Table of substitution energy and change in volume per atom for point defects in crystals that contain carbon

For 7 point defects in crystals that contain carbon, we calculated the substitution energy and change in volume per atom with r2SCAN in VASP, and the results are collected below.

| crystal | crystal structure | defect | substitution energy (eV) | change in volume (%) |
|---|---|---|---|---|
| YC2 | I4/mmm | N-doped, cell of 24 atoms | −1.03 | −0.81 |
| Cr2AlC | P6_3/mmc | Ga-doped, cell of 32 atoms | 0.19 | −0.04 |
| Ta2CN | Pmma | O-doped, cell of 32 atoms | −1.32 | −0.04 |
| Si3GeSnC3 | P3m1 | Sb-doped, cell of 32 atoms | 1.77 | 0.22 |
| HfNbC2 | P4/mmm | Zr-doped, cell of 32 atoms | 0.28 | 0.32 |
| Ta3NbC4 | P-6m2 | Cl-doped, cell of 32 atoms | 3.08 | 3.65 |
| Si4SnC5 | Cm | P-doped, cell of 30 atoms | 1.84 | 3.75 |

The change in volume per atom and the substitution energy go roughly together in this table, in that a larger change in volume per atom usually comes with a higher substitution energy. One exception is O-doped Ta2CN against N-doped YC2: O-doped Ta2CN has the larger change in volume per atom (−0.04 % against −0.81 %), yet its substitution energy is lower, at −1.32 eV compared with −1.03 eV. The change in volume per atom ranges from −0.81 % for N-doped YC2 up to 3.75 % for P-doped Si4SnC5.